For 8 crystals that contain carbon, this entry gives density and volume per atom as obtained from PBE calculations in VASP. The column of mean atomic masses is taken from the formulas and not from the calculations.

| crystal | structure | density (g/cm³) | mean atomic mass (u) | volume per atom (Å³) |
|---|---|---|---|---|
| Ru3TeC | Pm-3m | 10.4 | 89 | 14.2 |
| Rh2C | R-3m | 10.1 | 73 | 11.9 |
| Sn3C | Pm-3n | 6.6 | 92 | 23.0 |
| Bi2CS3 | Amm2 | 5.9 | 88 | 24.6 |
| YAuC2N2 | P-1 | 5.8 | 56 | 16.1 |
| V2AlC | P6/mmm | 4.5 | 35 | 13.1 |
| BC | zinc blende | 2.8 | 11 | 6.8 |
| BC2 | P4_2/mmc | 2.5 | 12 | 7.6 |

Bi2CS3 shows the largest volume per atom in the table (24.6 Å³), while BC shows the smallest (6.8 Å³). Crystals with a larger volume per atom tend to have a higher mean atomic mass as well. Bi2CS3 runs against this tendency: its volume per atom of 24.6 Å³ is larger than that of Ru3TeC (14.2 Å³), yet its mean atomic mass, 88 u, is lower than the 89 u of Ru3TeC.